# Calculated change in volume per atom, distance to the site's neighbours and maximum gap near the Fermi level for silicon-doped crystals

The table lists the change in volume per atom, distance to the site's neighbours and maximum gap near the Fermi level of 14 silicon-doped crystals, calculated with PBEsol in VASP.

```
crystal    crystal structure                                                             defect  change in volume (%)  mean distance to neighbours (Å)  max. gap near the Fermi level (eV)
GeO2                P4_2/mnm                                         Si-doped, cell of 24 atoms                 −2.15                            1.814                                 1.9
K2Sb4S7                 C2/c                                         Si-doped, cell of 26 atoms                 −1.58                            2.142                                 0.7
InAlSb2                 P3m1                                         Si-doped, cell of 36 atoms                 −1.54                            2.515                                 0.4
AlBN2                  P-4m2  Si-doped, −1% biaxial strain in the (001) plane, cell of 32 atoms                 −0.80                            1.748                                 3.0
K2GeF6                 P-3m1                                         Si-doped, cell of 54 atoms                 −0.78                            1.712                                 5.9
AlGa4N5                  R3m                                         Si-doped, cell of 40 atoms                 −0.30                            1.794                                 1.9
AlIn2AsP2              I-4m2                                         Si-doped, cell of 30 atoms                 −0.17                            2.543                                 0.8
GaAlN2                  P3m1                                         Si-doped, cell of 36 atoms                  0.03                            1.778                                 2.9
GaAlSb2               Pmc2_1                                         Si-doped, cell of 32 atoms                  0.17                            2.615                                 0.2
AlP                     Imm2  Si-doped, −1% biaxial strain in the (110) plane, cell of 32 atoms                  0.59                            2.406                                 1.0
AlGaO3                    R3                                         Si-doped, cell of 40 atoms                  1.18                            1.827                                 3.6
CaCdC2O6                 R-3                                         Si-doped, cell of 40 atoms                  1.73                            1.575                                 3.2
BeTe             zinc blende                                         Si-doped, cell of 54 atoms                  1.74                            2.716                                 0.6
C                    diamond                                         Si-doped, cell of 32 atoms                  5.02                            1.750                                 3.6
```

Si-doped K2GeF6 has the largest maximum gap near the Fermi level in the table (5.9 eV), and Si-doped GaAlSb2 has the smallest maximum gap near the Fermi level (0.2 eV). Maximum gap near the Fermi level and distance to the site's neighbours mostly change in opposite directions, with larger maximum gaps near the Fermi level going along with smaller distances to the site's neighbours.

Si-doped AlGaO3 and Si-doped GaAlN2 go against this. Si-doped AlGaO3 has the larger maximum gap near the Fermi level (3.6 eV against 2.9 eV), yet its distance to the site's neighbours, 1.827 Å, is larger than that of Si-doped GaAlN2, 1.778 Å. Splitting the table by whether the crystals contain antimony gives a mean maximum gap near the Fermi level of 0.4 eV for those 3 and 2.6 eV for the others.